## Work function and density of states near the Fermi level of films that contain tungsten

For 9 films that contain tungsten, work function and density of states near the Fermi level were computed at the LDA level with SIESTA 5.4.2, as listed below. Structures were relaxed beforehand with PBEsol.

```
crystal        crystal structure                    film  work function (eV)  DOS within 0.2 eV of the Fermi level (states/eV per atom)
WMo5(100)                   P2/m                   8.1 Å               3.869                                                       0.76
WMo2(10-10)            CdI2 type                   3.8 Å               4.059                                                       1.11
WP2(110)                    C2/m                   5.8 Å               4.990                                                       0.52
Ta3W5Mo2(100)                  –  8 Å, Mo at the surface               3.694                                                       1.20
TaW3Si8(010)                Cmmm                  11.8 Å               4.520                                                       0.43
TiW2(0001)             CdI2 type                   8.2 Å               3.815                                                       0.92
TiW6(110)                   C2/m                   4.3 Å               4.315                                                       1.06
Ru3W(0001)              P6_3/mmc                   8.6 Å               4.803                                                       1.00
Fe3W(111)             Cu3Au type                   6.2 Å               5.200                                                       1.31
```

Fe3W(111) has the largest work function in the table, 5.200 eV, and Ta3W5Mo2(100) the smallest, 3.694 eV. In this set, density of states near the Fermi level shows no clear dependence on work function. For the remaining entries the mean work function is 4.607 eV, against 3.874 eV for the 3 that contain molybdenum.